# Crystals of four elements and their computed elastic constant C11, bulk modulus, c-axis product of resistivity and mean free path and shear modulus

Here we have 10 crystals of four elements. Their elastic constant C11, bulk modulus, c-axis product of resistivity and mean free path and shear modulus were computed with r2SCAN, using the unnamed plane-wave code.

| crystal | structure | C11 (GPa) | bulk modulus (GPa) | c-axis product of resistivity and mean free path (×10⁻¹⁶ Ω m²) | shear modulus (GPa) |
|---|---|---|---|---|---|
| V2WCN2 | P3m1 | 677.69 | 357.93 | 94.927 | 266 |
| Hf2WCN2 | P3m1 | 541.79 | 286.72 | 52.911 | 179 |
| Hf2TiC2N | P-3m1 | 524.41 | 256.08 | 29.355 | 200 |
| NbVCS | R3m | 270.15 | 168.39 | 26.838 | 89 |
| TaVMoP3 | P3m1 | 313.94 | 204.51 | 26.004 | 134 |
| Hf2TaC2N | P3m1 | 519.66 | 276.94 | 19.189 | 189 |
| HfVMoC2 | R3m | 444.29 | 235.58 | 18.237 | 143 |
| AgPdSnSb | P3m1 | 107.89 | 78.32 | 16.799 | 23 |
| Ta2Mo2CN | I-4m2 | 561.76 | 283.56 | 11.059 | 155 |
| CuAgRhIr | P3m1 | 363.22 | 200.82 | 10.678 | 75 |

The c-axis product of resistivity and mean free path and the shear modulus move in the same direction for most of these crystals, with a larger c-axis product of resistivity and mean free path generally meaning a higher shear modulus. The tendency does not hold for NbVCS and Ta2Mo2CN. The c-axis product of resistivity and mean free path is 26.838 ×10⁻¹⁶ Ω m² for NbVCS and 11.059 ×10⁻¹⁶ Ω m² for Ta2Mo2CN, while the shear modulus is 89 GPa and 155 GPa respectively, so the shear modulus of NbVCS is lower.